Distance to the site's neighbours and change in volume per atom of yttrium-doped crystals

The table covers 12 yttrium-doped crystals. Its columns give the distance to the site's neighbours and change in volume per atom, as calculated with PBEsol in the unnamed plane-wave code.

```
crystal     crystal structure                     defect  mean distance to neighbours (Å)  change in volume (%)
CaZnO2                   P3m1  Y-doped, cell of 48 atoms                           2.1335                   0.1
HfNb3O6                   R-3  Y-doped, cell of 40 atoms                           2.2091                   1.1
InN                  wurtzite  Y-doped, cell of 48 atoms                           2.2288                   0.6
MgO2                     Pa-3  Y-doped, cell of 48 atoms                           2.2392                   2.8
Hf3N2O3                  Cmcm  Y-doped, cell of 32 atoms                           2.2424                   1.6
Zr3HfO8                 I-42m  Y-doped, cell of 48 atoms                           2.2429                   0.9
ZrSiO4               I4_1/amd  Y-doped, cell of 48 atoms                           2.3005                   1.5
La3NbO7                  Pnma  Y-doped, cell of 44 atoms                           2.3124                  −0.7
SrSiO3       cubic perovskite  Y-doped, cell of 40 atoms                           2.5341                   1.7
Cu2ZnSnSe4                I-4  Y-doped, cell of 32 atoms                           2.7000                   0.7
InSb              zinc blende  Y-doped, cell of 32 atoms                           2.9578                   1.2
ThBiSe                 P4/nmm  Y-doped, cell of 24 atoms                           3.1909                  −0.3
```

The smallest distance to the site's neighbours is found for Y-doped CaZnO2, with 2.1335 Å. The largest is found for Y-doped ThBiSe, with 3.1909 Å. The change in volume per atom does not follow the distance to the site's neighbours in any clear way here.